We report the ionisation energy, surface energy and minimum direct gap of 18 films that contain lanthanum. All values were obtained from r2SCAN calculations performed with the unnamed plane-wave code.

| crystal | crystal structure | film | ionisation energy (eV) | surface energy (J/m²) | minimum direct gap (eV) |
|---|---|---|---|---|---|
| LaBC(100) | I4mm | 9.9 Å | 2.4 | 0.9 | 1.061 |
| LaH3(110) | Fm-3m | 9.7 Å | 2.5 | 0.8 | 1.078 |
| LaAs(001) | rock salt | 6.1 Å | 3.8 | 0.6 | 0.382 |
| LaInCu2O4(010) | C2/m | 5.5 Å | 4.0 | 0.8 | 1.376 |
| La2O3(11-20) | P-3m1 | 9.8 Å | 4.0 | 1.1 | 3.152 |
| LaZnPO(101) | P4/nmm | 3.6 Å | 4.1 | 0.7 | 2.116 |
| LaRhO3(001) | Pnma | 10.9 Å | 4.4 | 1.5 | 0.641 |
| KLaTiO4(100) | P4/nmm | 5.7 Å | 4.4 | 1.0 | 2.981 |
| LaBiTe2O(110) | P4/nmm | 8.5 Å | 4.5 | 0.4 | 0.604 |
| LiLaTiO4(100) | P4/nmm | 5.6 Å | 4.8 | 1.1 | 2.438 |
| La2SbTe3(100) | P4/nmm | 8.8 Å | 4.8 | 0.6 | 0.392 |
| LaNbO4(110) | C2/c | 9.8 Å | 5.3 | 1.1 | 4.396 |
| LaSbO4(010) | Pbcn | 12.9 Å | 5.5 | 1.0 | 3.471 |
| LaOF(0001) | R-3m | 20.1 Å | 5.8 | 0.9 | 4.498 |
| KLaHf2O6(100) | I-42m | 8.5 Å | 6.1 | 1.3 | 4.179 |
| LaAlO3(11-20) | R-3c | 8.0 Å | 6.4 | 1.5 | 4.393 |
| LaClO(100) | P4/nmm | 4.1 Å | 7.2 | 0.5 | 5.236 |
| LaTaSi2O8(100) | I-4m2 | 6.9 Å | 7.4 | 0.6 | 3.664 |

The minimum direct gap ranges from 0.382 eV for LaAs(001) to 5.236 eV for LaClO(100). Crystals with a higher ionisation energy tend to have a larger minimum direct gap. One departure from the trend concerns La2SbTe3(100) and La2O3(11-20): the ionisation energy of La2SbTe3(100) is higher (4.8 eV versus 4.0 eV), yet its minimum direct gap (0.392 eV) is smaller than that of La2O3(11-20) (3.152 eV). Crystals that contain oxygen, 14 in number, show a mean minimum direct gap of 3.082 eV, whereas the others show a mean of 0.728 eV.